The substitution energy, distance to the site's neighbours and maximum gap near the Fermi level of boron-doped crystals

For 12 boron-doped crystals, the substitution energy, distance to the site's neighbours and maximum gap near the Fermi level were calculated with PBEsol, using VASP, and are collected in the table below.

```
crystal,crystal structure,defect,substitution energy (eV),mean distance to neighbours (Å),max. gap near the Fermi level (eV)
TiSiC2,P3m1,"B-doped, cell of 36 atoms",2.877,1.770,0.444
Ti2Pt2SiGe,R3m,"B-doped, cell of 24 atoms",3.135,2.487,0.819
MgZnO2,Amm2,"B-doped, cell of 24 atoms",1.498,1.972,1.018
Si4SnC5,R3m,"B-doped, cell of 30 atoms",1.590,1.965,1.226
ScZnInO4,R3m,"B-doped, cell of 28 atoms",-0.297,1.506,1.770
GaN,wurtzite,"B-doped, cell of 36 atoms",0.215,1.654,2.002
Ge2SiN4,R3m,"B-doped, cell of 28 atoms",3.681,1.722,2.022
Si3Ge3N8,R3,"B-doped, cell of 28 atoms",2.739,1.615,3.059
Mg2SiGeN4,P2_1,"B-doped, cell of 32 atoms",3.661,1.608,3.095
C,I4_1/amd,"B-doped, −1% biaxial strain in the (001) plane, cell of 32 atoms",1.219,1.578,3.670
Si3N4,P6_3/m,"B-doped, cell of 28 atoms",2.668,1.606,4.080
SiO2,P1,"B-doped, cell of 24 atoms",4.309,1.463,5.621
```

Of the crystals in the table, B-doped SiO2 has the highest substitution energy (4.309 eV) and B-doped ScZnInO4 has the lowest substitution energy (−0.297 eV). In this table, the substitution energy and the maximum gap near the Fermi level show no clear relation to each other. A mean substitution energy of 3.083 eV is found for the 8 crystals that contain silicon, against 0.659 eV for the remaining ones. Defect energies here are for neutral defects, with atoms exchanged with the pure elements.